Crystals of two elements: computed mean nearest-neighbour distance and density

For 14 crystals of two elements we compute the mean nearest-neighbour distance and density with MEAM in LAMMPS. The table gives the values. Unlike the other columns, the mean atomic mass results from the formula alone.

```
crystal  structure  mean nearest-neighbour distance (Å)  mean atomic mass (u)  density (g/cm³)
LiMg2          R32                                 3.12                    19             1.40
Si5C3        P-43m                                 2.00                    22             2.86
Ti3Al     P6_3/mmc                                 2.83                    43             4.17
Al5Ni4      I4/mmm                                 2.59                    41             5.31
Ti3Ni     P6_3/mmc                                 2.71                    51             5.47
ZrAg        P4/nmm                                 2.91                   100             8.28
FeCo          P2/c                                 2.44                    57             8.37
Cu4Pd       P4_2/m                                 2.54                    72             9.97
NiPd         P-6m2                                 2.57                    83            10.46
Cu5Pt         P2/m                                 2.56                    85            11.37
Ni5Pt         Cmmm                                 2.52                    81            11.64
Cu2Pt       P2_1/m                                 2.59                   107            13.62
PtMo       WC type                                 2.75                   146            16.05
Pt2Mo         Immm                                 2.73                   162            18.08
```

The mean atomic mass does not follow the mean nearest-neighbour distance in any clear way across these crystals. Ti3Ni and PtMo have nearly the same mean nearest-neighbour distance (2.71 Å and 2.75 Å), but clearly different values of the mean atomic mass (51 u and 146 u). The mean nearest-neighbour distance is largest for LiMg2, at 3.12 Å, and smallest for Si5C3, at 2.00 Å.